### Computed change in volume per atom, substitution energy and distance to the site's neighbours of sulfur-doped crystals

Using MACE at the MACE-MPA-0 level, we obtain the change in volume per atom, substitution energy and distance to the site's neighbours of 7 sulfur-doped crystals, listed in the table.

```
crystal    crystal structure                     defect  change in volume (%)  substitution energy (eV)  mean distance to neighbours (Å)
MoB2                P6_3/mmc  S-doped, cell of 48 atoms                 1.122                      4.40                            1.900
Y2Si2O7               P2_1/m  S-doped, cell of 44 atoms                 1.852                      3.84                            2.073
Ti2InN              P6_3/mmc  S-doped, cell of 32 atoms                 2.620                      2.08                            2.289
Mg2Zn3O5                 R3m  S-doped, cell of 30 atoms                 3.427                      2.43                            2.308
AlGa3P2N2               P3m1  S-doped, cell of 32 atoms                 4.712                     -0.21                            2.402
Zr3O                  P6_322  S-doped, cell of 24 atoms                 3.078                      3.25                            2.452
AlIn5N6                 P3m1  S-doped, cell of 48 atoms                 2.402                      0.20                            2.506
```

In most cases a larger change in volume per atom comes with a lower substitution energy. S-doped Mg2Zn3O5 departs from this tendency. Its change in volume per atom is larger than that of S-doped AlIn5N6 (3.427 % against 2.402 %), but its substitution energy is higher (2.43 eV against 0.20 eV).